Computed formation energy and shear modulus for crystals of space group I4/mmm

For 8 crystals of space group I4/mmm, the table gives the formation energy and shear modulus as obtained from PBEsol calculations carried out with VASP.

| crystal | formation energy (eV/atom) | shear modulus (GPa) |
|---|---|---|
| W2MoSi6 | -0.50 | 196.88 |
| Sc4AlN5 | -1.88 | 165.61 |
| HfV2CN2 | -1.03 | 147.91 |
| AgW4 | 0.45 | 82.76 |
| ZrCu2Si2 | -0.54 | 74.79 |
| Ta2Mo | -0.14 | 59.95 |
| Ba4As2O | -1.50 | 23.20 |
| CsAuO | -0.87 | 9.94 |

The shear modulus ranges from 9.94 GPa for CsAuO to 196.88 GPa for W2MoSi6. For these crystals, the shear modulus and the formation energy appear to be unrelated.